**Films that contain hafnium: surface energy and mean nearest-neighbour distance**

This entry gives surface energy and mean nearest-neighbour distance for 9 films that contain hafnium. The values come from PBEsol calculations in VASP.

```
crystal,crystal structure,film,surface energy (J/m²),mean nearest-neighbour distance (Å)
HfVO4(010),Cmmm,6.6 Å,0.559,1.9011
HfWO4(100),Cmmm,13.5 Å,0.952,1.9678
MgHf2O5(001),Cmcm,15.5 Å,1.836,1.9723
SrHfO3(100),Pnma,8.6 Å,1.403,2.0970
HfNbN2(001),Pmmn,10.5 Å,2.468,2.1763
Hf3Ti2C5(010),Immm,9.0 Å,1.878,2.1872
Zr3Hf2N5(010),Immm,6.8 Å,1.652,2.1933
HfN(10-10),NiAs type,8.1 Å,2.441,2.1955
HfRu(110),CsCl type,9.1 Å,2.558,2.7012
```

- HfRu(110) has the largest mean nearest-neighbour distance in the table, 2.7012 Å. HfVO4(010) has the smallest mean nearest-neighbour distance, 1.9011 Å.
- A larger mean nearest-neighbour distance mostly goes with a higher surface energy in this table.
- Compare Zr3Hf2N5(010) with HfNbN2(001). Zr3Hf2N5(010) has the larger mean nearest-neighbour distance (2.1933 Å against 2.1763 Å), but its surface energy is lower (1.652 J/m² against 2.468 J/m²).
- Compare HfNbN2(001) with Zr3Hf2N5(010). Mean nearest-neighbour distance: 2.1763 Å and 2.1933 Å, nearly the same. Surface energy: 2.468 J/m² and 1.652 J/m², clearly different.